**Crystals of four elements: density of states near the Fermi level, formation energy, maximum atomic spin moment and degree of spin polarisation near the Fermi level**

The table lists the density of states near the Fermi level, formation energy, maximum atomic spin moment and degree of spin polarisation near the Fermi level of 7 crystals of four elements. All values were calculated with LDA in the unnamed code.

| crystal | DOS within 0.2 eV of the Fermi level (states/eV per atom) | formation energy (eV/atom) | max. spin moment of an atom (μB) | degree of spin polarisation (%) |
|---|---|---|---|---|
| Sr2CaRuO6 (I4/m) | 0.508 | −2.531 | 0.9 | 52 |
| FeNiPt2Si2 (R-3m) | 0.572 | −0.263 | 2.8 | 40 |
| YV2CoH6 (Amm2) | 0.500 | −0.307 | 0.4 | 6 |
| SrGdCuO4 (I4mm) | 0.259 | −2.560 | 6.8 | 0 |
| TiAl2BiO6 (P4/mmm) | 0.343 | −2.478 | 0.9 | 97 |
| BaSrRu2O6 (Imm2) | 0.758 | −2.131 | 0.6 | 3 |
| MnCoNi3Pd3 (P-4m2) | 1.486 | 0.056 | 3.0 | 61 |

MnCoNi3Pd3 has the highest formation energy, with 0.056 eV/atom. SrGdCuO4 has the lowest, with −2.560 eV/atom. The density of states near the Fermi level and the formation energy tend to rise together. There may be exceptions. Not every pair follows the trend. For Sr2CaRuO6, the density of states near the Fermi level is 0.508 states/eV per atom and the formation energy is −2.531 eV/atom. For YV2CoH6, they are 0.500 states/eV per atom and −0.307 eV/atom. So Sr2CaRuO6 has the higher density of states near the Fermi level but the lower formation energy. Sr2CaRuO6 and YV2CoH6 have nearly the same density of states near the Fermi level: 0.508 states/eV per atom and 0.500 states/eV per atom. Their formation energies differ clearly: −2.531 eV/atom and −0.307 eV/atom. Take the 4 crystals that contain oxygen. Their formation energies average −2.425 eV/atom. The remaining crystals average −0.171 eV/atom.